For 6 crystals of space group P-4m2, we calculated the shear modulus, transverse speed of sound, longitudinal speed of sound and volume per atom with r2SCAN+D3(BJ), using VASP, and the results are collected in the table below.

| crystal | shear modulus (GPa) | transverse speed of sound (km/s) | longitudinal speed of sound (km/s) | volume per atom (Å³) |
|---|---|---|---|---|
| HgCdTe2 | 13.79 | 1.43 | 3.0 | 34.795 |
| In2SbAs | 24.37 | 2.08 | 3.9 | 31.340 |
| Al2SbAs | 38.16 | 3.07 | 5.4 | 25.715 |
| Ga2SbAs | 40.08 | 2.70 | 4.6 | 25.369 |
| Ga2AsP | 53.19 | 3.33 | 5.6 | 21.206 |
| B2SbAs | 110.31 | 4.37 | 6.8 | 15.675 |

Sorted by shear modulus, the crystals fall in exactly the reverse order of their ranking by volume per atom, without exception. Going down the group in the series B2SbAs 15.675 Å³, Al2SbAs 25.715 Å³, Ga2SbAs 25.369 Å³, In2SbAs 31.340 Å³, the volume per atom rises at some steps and falls at others.